### Calculated bulk modulus, Young's modulus, volume per atom and density of crystals that contain tantalum

The table lists 6 crystals that contain tantalum with their bulk modulus, Young's modulus, volume per atom and density, all calculated with LDA in SIESTA 5.4.2.

```
crystal,structure,bulk modulus (GPa),Young's modulus (GPa),volume per atom (Å³),density (g/cm³)
LiTaO3,R3c,140,232,10.2,7.694
NaTaO3,cubic perovskite,223,313,12.0,6.980
KTaO3,cubic perovskite,222,346,12.3,7.234
HfTaC2,P-4m2,215,188,14.3,11.156
TaAl3,I4/mmm,146,276,15.1,7.182
TaNb,CsCl type,211,139,17.2,13.224
```

The density is highest for TaNb (13.224 g/cm³) and lowest for NaTaO3 (6.980 g/cm³). In most cases a crystal whose Young's modulus is higher than another's has a density that is lower. KTaO3 and NaTaO3 go the other way. Although the Young's modulus of KTaO3 is higher (346 GPa versus 313 GPa), its density of 7.234 g/cm³ is higher than the 6.980 g/cm³ found for NaTaO3. The 3 crystals that contain oxygen have a mean density of 7.303 g/cm³, the others one of 10.521 g/cm³.

Densities calculated with LDA are usually slightly too high, because the volumes come out slightly smaller than measured.